## Elastic constant C11, Poisson's ratio and elastic constant C33 for crystals that contain iodine

The elastic constant C11, Poisson's ratio and elastic constant C33 below were calculated for 10 crystals that contain iodine with PET-MAD-S 1.6+D3(BJ), using UPET 0.3.1.

| crystal | structure | C11 (GPa) | Poisson's ratio | C33 (GPa) |
|---|---|---|---|---|
| MgZnAsI | P3m1 | 77.4 | 0.3142 | 40.61 |
| CdHgI4 | P-4m2 | 28.9 | 0.3223 | 14.85 |
| HfPI | P3m1 | 96.8 | 0.2043 | 39.21 |
| AuI | P4_2/ncm | 34.9 | 0.3448 | 30.41 |
| ZnCdAsI | R3m | 68.4 | 0.3383 | 45.14 |
| ScSbI6 | R3 | 29.0 | 0.2353 | 17.55 |
| YSbI6 | R3 | 25.3 | 0.2489 | 15.11 |
| BiSbI6 | R3 | 24.4 | 0.2417 | 19.30 |
| MgZn3I8 | P-3m1 | 55.4 | 0.2651 | 24.77 |
| ZnCdAsI | P3m1 | 77.0 | 0.2921 | 53.85 |

Crystals with a higher elastic constant C33 mostly have a higher elastic constant C11 as well. Against this tendency, the elastic constant C33 of ZnCdAsI (R3m) exceeds that of HfPI (45.14 GPa against 39.21 GPa), while its elastic constant C11 is lower: 68.4 GPa against 96.8 GPa. The 3 crystals that contain arsenic have a mean elastic constant C33 of 46.53 GPa. The others average 23.03 GPa. Of all entries, ZnCdAsI (P3m1) has the highest elastic constant C33 (53.85 GPa) and CdHgI4 the lowest (14.85 GPa).